**Films with (010) faces and their calculated density of states near the Fermi level and work function**

For each of 8 films with (010) faces, the workflow calculated the density of states near the Fermi level and work function with PBE, using CP2K. The results are collected in the following table. These calculations start from structures relaxed in a preceding step with PBEsol.

```
crystal,crystal structure,film,DOS within 0.2 eV of the Fermi level (states/eV per atom),work function (eV)
ZrHfSi2(010),Pmc2_1,15.7 Å,0.55,3.98
TiNbSi4(010),P2_1/m,5.4 Å,0.49,4.65
Hf2Ti2NbN5(010),Imm2,4.4 Å,0.53,2.60
PdPtSi(010),C2/m,5.9 Å,0.34,4.88
TaNbP2(010),Pmm2,14.9 Å,0.39,4.84
In2AuSn2(010),Fmm2,4.9 Å,0.50,4.27
NbAl2Ru3(010),Cmmm,12.7 Å,0.45,4.72
Nb2WMo3(010),Cmm2,6.8 Å,0.97,4.69
```

Across the table, crystals with a larger work function mostly have a lower density of states near the Fermi level, although the link is not strict. One exception is Nb2WMo3(010) compared with Hf2Ti2NbN5(010). Although the work function of Nb2WMo3(010) is larger, at 4.69 eV against 2.60 eV, its density of states near the Fermi level of 0.97 states/eV per atom is higher than the 0.53 states/eV per atom of Hf2Ti2NbN5(010). For NbAl2Ru3(010) and Nb2WMo3(010), the work function is almost equal, at 4.72 eV and 4.69 eV, whereas the density of states near the Fermi level is clearly different, at 0.45 states/eV per atom and 0.97 states/eV per atom.